**Calculated band gap and ionisation energy for films that contain sulfur**

We calculated band gap and ionisation energy for 13 films that contain sulfur. The runs used PBE+D3(BJ) in GPAW 26.7.0. Results are in the table. Geometry relaxation was done with a different method, PBE, before these calculations.

| crystal | crystal structure | film | band gap (eV) | ionisation energy (eV) |
|---|---|---|---|---|
| ZnS(11-20) | wurtzite | 3.8 Å | 3.3 | 6.330 |
| Be3Se2S(11-20) | – | 11 Å, S at the surface | 3.1 | 6.032 |
| Mg2SeS(11-20) | P3m1 | 8.3 Å | 2.9 | 6.392 |
| MgZn2SeS2(100) | I-4m2 | 4.0 Å | 2.9 | 5.948 |
| SiS2(110) | I-42d | 10.0 Å | 2.4 | 6.753 |
| ZnBeTeS(11-20) | R3m | 7.8 Å | 2.3 | 5.305 |
| CdS(110) | zinc blende | 8.4 Å | 1.6 | 6.020 |
| BaS(110) | rock salt | 11.4 Å | 1.6 | 3.716 |
| Cd3SeS2(11-20) | P3m1 | 8.5 Å | 1.5 | 5.909 |
| Cd3TeSeS(11-20) | P3m1 | 8.8 Å | 1.4 | 5.614 |
| In2SeS(100) | Pmn2_1 | 8.2 Å | 1.3 | 5.702 |
| NaBiS2(100) | Fdd2 | 10.2 Å | 1.0 | 4.907 |
| In4CdAs4S(11-20) | R3m | 6.5 Å | 0.7 | 5.034 |

The trend is positive. Crystals whose ionisation energy is higher usually show a larger band gap. Compare In2SeS(100) and BaS(110). Ionisation energy: 5.702 eV and 3.716 eV. Band gap: 1.3 eV and 1.6 eV. So In2SeS(100) has the higher ionisation energy but the smaller band gap.